This table gives the maximum gap near the Fermi level, maximum shift of a host atom and outward shift of the neighbours of 6 point defects in crystals that contain gallium. The figures were calculated, using PBE+D3(BJ) within VASP.

```
crystal     crystal structure                                                                defect  max. gap near the Fermi level (eV)  max. shift of a host atom (Å)  mean outward shift of neighbours (Å)
Al2GaB3N6                  Cm                      Ga-on-B antisite (site 1 of 3), cell of 36 atoms                                 1.3                           0.29                                 0.238
GaInTeSe                  R3m  Te vacancy, +1% biaxial strain in the (0001) plane, cell of 27 atoms                                 0.4                           0.49                                −0.405
GaIn3Se4                 P3m1                            Se vacancy (site 1 of 4), cell of 31 atoms                                 0.4                           0.27                                −0.266
GaInSe2                 P-6m2                           Se vacancy (next to 3 In), cell of 31 atoms                                 0.3                           0.28                                −0.278
GaIn3Se2S2               P3m1                      S-on-Se antisite (site 2 of 2), cell of 32 atoms                                 0.5                           0.03                                −0.024
Ga2In2Se3S               P3m1                            Ga vacancy (site 2 of 2), cell of 31 atoms                                 0.4                           1.15                                −0.566
```

The maximum gap near the Fermi level ranges from 0.3 eV for the Se vacancy in GaInSe2 up to 1.3 eV for the Ga-on-B antisite in Al2GaB3N6. There is a tendency, rather than a strict rule, for a larger outward shift of the neighbours to accompany a larger maximum gap near the Fermi level. The trend does not hold for the Se vacancy in GaInSe2 and the Ga vacancy in Ga2In2Se3S. Although the outward shift of the neighbours of the Se vacancy in GaInSe2 is larger (−0.278 Å against −0.566 Å), its maximum gap near the Fermi level of 0.3 eV is smaller than the 0.4 eV of the Ga vacancy in Ga2In2Se3S.